Crystals that contain sulfur compared by band gaps

Below are calculated values of band gaps for 17 crystals that contain sulfur. The calculations used mTASK in VASP 6.6.1. Structures were relaxed beforehand with PBEsol. The mean atomic mass is given for reference. It follows from the formula alone.

| crystal | structure | mean atomic mass (u) | band gap (eV) |
|---|---|---|---|
| InAgS2 | R-3m | 71.70 | 0.48 |
| GaAuS2 | I-42d | 82.70 | 0.83 |
| Ga2AgAsSeS | C222_1 | 72.21 | 1.21 |
| PbS | rock salt | 119.63 | 1.45 |
| Ga2AgAuS4 | P222_1 | 71.57 | 1.48 |
| Ga2AgAuS4 | I-4 | 71.57 | 1.51 |
| ZnAu2SiS4 | I-4 | 76.96 | 1.88 |
| AgGaS2 | I-42d | 60.43 | 2.26 |
| ZnS | P6_3/mmc | 48.72 | 2.59 |
| ZnAlAsS | R3m | 49.84 | 2.92 |
| ZnCu2SiS4 | I-4 | 43.60 | 2.93 |
| Zn3Al3As2PS3 | Cm | 46.17 | 3.21 |
| CdZnS2 | P3m1 | 60.48 | 3.31 |
| Zn3Al3AsP2S3 | Cm | 42.51 | 3.47 |
| Mg2Zn3CdS6 | P31m | 45.79 | 4.26 |
| Li6SeS2 | I4/mmm | 20.53 | 5.38 |
| K6SeS2 | I4/mmm | 41.96 | 6.54 |

The band gap is largest for K6SeS2, with 6.54 eV. It is smallest for InAgS2, with 0.48 eV. The mean atomic mass tends to fall as the band gap rises. Some crystals do not follow this. Compare PbS with InAgS2. The band gap of PbS is larger, at 1.45 eV versus 0.48 eV. Its mean atomic mass, at 119.63 u versus 71.70 u, is higher all the same. Averaged over the 3 crystals that contain selenium, the band gap is 4.38 eV. Averaged over all others, it is 2.33 eV.